Point defects in crystals that contain cobalt: outward shift of the neighbours, maximum shift of a host atom and defect formation energy

Calculated values of outward shift of the neighbours, maximum shift of a host atom and defect formation energy follow for 14 point defects in crystals that contain cobalt. Method: PET-OMat-S. Program: UPET.

```
crystal    crystal structure                                                               defect  mean outward shift of neighbours (Å)  max. shift of a host atom (Å)  defect formation energy (eV)
FeCo4Ni3               P-4m2    Fe-on-Ni antisite (next to 4 Co, 4 Fe and 4 Ni), cell of 32 atoms                                   0.0                          0.016                         0.183
MnGaCo2              Heusler                                  Mn-on-Ga antisite, cell of 32 atoms                                   0.0                          0.041                         0.969
Al2CoRh               P4/mmm                                  Rh-on-Co antisite, cell of 32 atoms                                   0.0                          0.043                        -0.881
AlCoNiCu               I-4m2                                  Co-on-Al antisite, cell of 32 atoms                                   0.0                          0.058                         1.255
Al3CoNiIr               P4mm                                  Ir-on-Co antisite, cell of 24 atoms                                   0.0                          0.064                        -0.640
Zr4Co7Si6              Im-3m                    Si-on-Co antisite (6-fold site), cell of 34 atoms                                   0.1                          0.089                         2.038
TiCoSb          half-Heusler                                  Ti-on-Sb antisite, cell of 24 atoms                                  -0.1                          0.110                         2.338
Co3Au             Cu3Au type                                  Au-on-Co antisite, cell of 32 atoms                                   0.1                          0.121                        -0.118
CoSbS                  P2_13                                   Sb-on-S antisite, cell of 24 atoms                                   0.1                          0.139                         1.741
Co2NiS4               spinel                                   Ni-on-S antisite, cell of 28 atoms                                   0.1                          0.220                         2.624
ZrCo2Si2                Fmmm  Co vacancy, −1% biaxial strain in the (110) plane, cell of 24 atoms                                  -0.3                          0.266                         1.252
CoNi3Si8                Pmmm                   Ni-on-Si antisite (next to 4 Ni), cell of 24 atoms                                   0.2                          0.275                        -0.142
CoAuSi2               Pmn2_1                           Si vacancy (site 2 of 2), cell of 31 atoms                                   0.0                          0.431                        -0.005
FeCo2WSb2               Pmma            Sb vacancy (next to 5 Co, 4 Fe and 2 W), cell of 23 atoms                                  -0.4                          1.145                        -0.231
```

No clear link between the defect formation energy and the maximum shift of a host atom appears in these results. Grouped by whether they contain antimony: mean maximum shift of a host atom is 0.465 Å for the 3 that do and 0.148 Å for those that do not. The maximum shift of a host atom of the Sb vacancy in FeCo2WSb2 is the largest in the set (1.145 Å). The maximum shift of a host atom of the Fe-on-Ni antisite in FeCo4Ni3 is the smallest (0.016 Å). The defect energies assume neutral defects. Atoms added or removed come from or go to the pure elements.